This table gives the density and volume per atom of 8 crystals that contain oxygen. The values come from SCAN calculations run in VASP 6.6.1.

```
crystal         structure  density (g/cm³)  volume per atom (Å³)
SiO2               P6_422             2.45                 13.58
BPO4                  I-4             2.82                 10.38
Al2O3               P-3m1             2.94                 11.51
AlO             CsCl type             3.49                 10.22
KNbO3    cubic perovskite             4.71                 12.69
SnO                Pmn2_1             5.61                 19.93
TiO             CsCl type             5.85                  9.06
FePbO3   cubic perovskite             9.01                 11.46
```

The volume per atom varies without a clear pattern when the crystals are compared by density. Divide the mean atomic mass in u by the volume per atom in Å³. Multiply the result by 1.6605. This gives the density in g/cm³. The largest value of the volume per atom is 19.93 Å³, for SnO. The smallest is 9.06 Å³, for TiO.